Formation energy, density of states near the Fermi level and volume per atom of crystals of space group Pm

We calculated the formation energy, density of states near the Fermi level and volume per atom of 10 crystals of space group Pm with PBEsol, running the calculations in SIESTA. The table gathers the results. Unlike the other values, the mean atomic mass is simply worked out from the formula of each crystal.

| crystal | formation energy (eV/atom) | DOS within 0.2 eV of the Fermi level (states/eV per atom) | volume per atom (Å³) | mean atomic mass (u) |
|---|---|---|---|---|
| Al4CoNiPt2 | −0.778 | 0.317 | 13.2 | 77.0 |
| Ti2V2Si3Ge | −0.574 | 0.687 | 14.1 | 44.3 |
| CoPd3Si3Ge | −0.540 | 0.284 | 14.1 | 66.9 |
| HfNi2PtSi4 | −0.548 | 0.408 | 14.3 | 75.4 |
| HfTiW2Si4 | −0.427 | 0.640 | 14.8 | 88.3 |
| Pd2Pt2Si3Ge | −0.584 | 0.243 | 15.1 | 95.0 |
| TiTaSiGe | −0.520 | 0.542 | 15.4 | 82.4 |
| CoNiPd2Si2Sn2 | −0.300 | 0.317 | 15.8 | 78.0 |
| Na2H2IN | −0.513 | 0.114 | 16.7 | 31.5 |
| LiAg5Sn2 | −0.143 | 0.261 | 18.1 | 98.0 |

As a rough rule, crystals with a larger volume per atom also tend to have a higher formation energy. Pd2Pt2Si3Ge and CoPd3Si3Ge run against this tendency. Pd2Pt2Si3Ge has the larger volume per atom of the two (15.1 Å³ and 14.1 Å³), while its formation energy is lower (−0.584 eV/atom and −0.540 eV/atom). Scanning the volume per atom column, you will find the largest value for LiAg5Sn2, at 18.1 Å³, and the smallest for Al4CoNiPt2, at 13.2 Å³. A mean volume per atom of 14.2 Å³ for the 3 crystals that contain platinum stands against 15.6 Å³ for all the others.